# Densities of states near the Fermi level of crystals that contain niobium

Here we look at 8 crystals that contain niobium. Their densities of states near the Fermi level were calculated with optB88-vdW, using SIESTA, and are given in the table. The geometries were relaxed first, using r2SCAN, and then kept fixed for these calculations. We did not need any calculation for the mean atomic mass, because it comes straight from the formula.

```
crystal            mean atomic mass (u)  DOS within 0.2 eV of the Fermi level (states/eV per atom)
BaSrTiNbO6 (Pmmm)                 46.17                                                      0.221
BaSrZrNbO6 (Pmmm)                 50.51                                                      0.251
BaSrNb2O6 (Fm-3m)                 50.68                                                      0.246
ZrNbC2 (Pmmn)                     52.04                                                      0.330
Nb2Cr2CN (P4mm)                   52.64                                                      0.417
Nb2AlN (P6_3/mmc)                 56.70                                                      0.285
Nb4N3 (I4/mmm)                    59.09                                                      0.405
BaSrNbPbO6 (Pmmm)                 62.10                                                      0.061
```

In this table we could not see any clear relation between the mean atomic mass and the density of states near the Fermi level. We split the table into the 4 crystals that contain oxygen and the others. The mean density of states near the Fermi level is 0.195 states/eV per atom for the first group and 0.359 states/eV per atom for the second. The density of states near the Fermi level ranges from 0.061 states/eV per atom for BaSrNbPbO6 up to 0.417 states/eV per atom for Nb2Cr2CN.